Notes on densities of states near the Fermi level in crystals of two elements

Calculated densities of states near the Fermi level for 9 crystals of two elements (RPBE, Quantum ESPRESSO 7.5). All crystal structures had first been relaxed with PBEsol. The mean atomic mass is not a calculated result but follows from the formula.

\begin{tabular}{lrr}
\hline
crystal & mean atomic mass (u) & DOS within 0.2 eV of the Fermi level (states/eV per atom) \\
\hline
WP2 (C2/m) & 82 & 0.28 \\
TiH2 (I4/mmm) & 17 & 0.37 \\
MoN (P6\_3/mmc) & 55 & 0.38 \\
PtBi (NiAs type) & 202 & 0.46 \\
Ta2Ag (CdI2 type) & 157 & 0.73 \\
IrRu4 (Cm) & 119 & 0.78 \\
ZrNi2 (cubic Laves) & 70 & 1.01 \\
ZrZn2 (cubic Laves) & 74 & 1.24 \\
ZrCo2 (cubic Laves) & 70 & 1.24 \\
\hline
\end{tabular}

Split by whether they contain zirconium: 3 crystals do, with a mean density of states near the Fermi level of 1.16 states/eV per atom, and the rest average 0.50 states/eV per atom. Sorting by density of states near the Fermi level does not put the mean atomic mass in any recognisable order.